Table of band gap and electron affinity for films that contain nitrogen

Calculated values of band gap and electron affinity for 6 films that contain nitrogen follow. Method: SCAN+rVV10, program: VASP. The crystal structures had been relaxed with HSE06 before these calculations.

| crystal | crystal structure | film | band gap (eV) | electron affinity (eV) |
|---|---|---|---|---|
| MgCN2(11-20) | P6_3/mmc | 8.1 Å | 3.561 | 1.833 |
| ZrZnN2(11-20) | P3m1 | 9.8 Å | 2.543 | 2.024 |
| AlBN2(11-20) | R3m | 8.5 Å | 2.919 | 2.330 |
| Mg3BN3(110) | P4/mmm | 10.9 Å | 0.823 | 3.056 |
| TaZn2N3(100) | Cmc2_1 | 4.9 Å | 2.317 | 3.248 |
| CdSiN2(010) | Pna2_1 | 10.0 Å | 1.747 | 4.032 |

The electron affinity ranges from 1.833 eV for MgCN2(11-20) to 4.032 eV for CdSiN2(010). Where the electron affinity is larger, the band gap is usually smaller. Compare AlBN2(11-20) with ZrZnN2(11-20): electron affinity 2.330 eV and 2.024 eV, band gap 2.919 eV and 2.543 eV. Here the larger electron affinity comes with the larger band gap.